For 12 single layers I calculated the ionisation energy and electron affinity with r2SCAN+rVV10, using VASP, and collected the results below. The crystal structures were relaxed with PBE+D3(BJ) beforehand.

| crystal | ionisation energy (eV) | electron affinity (eV) |
|---|---|---|
| MoS2 | 6.135 | 4.231 |
| SnPbI6 | 6.408 | 5.440 |
| InTe | 5.740 | 3.755 |
| SiGe2P3 | 5.913 | 3.895 |
| Pt2Se3S | 5.024 | 4.663 |
| GaTe | 5.581 | 3.770 |
| Ti3SnS8 | 6.347 | 6.267 |
| Bi2Te2S | 5.635 | 4.389 |
| MoTe2 | 5.012 | 3.731 |
| ZrS2 | 6.728 | 5.316 |
| InSe | 6.319 | 4.229 |
| MoSe2 | 5.528 | 3.863 |

As a rule, though with exceptions, the ionisation energy is higher where the electron affinity is larger. Pt2Se3S and InTe go against this. Pt2Se3S has the larger electron affinity of the two (4.663 eV against 3.755 eV), yet its ionisation energy is lower: 5.024 eV against 5.740 eV. Ti3SnS8 and ZrS2 are another exception: Ti3SnS8 has the larger electron affinity (6.267 eV against 5.316 eV), yet its ionisation energy is lower (6.347 eV against 6.728 eV).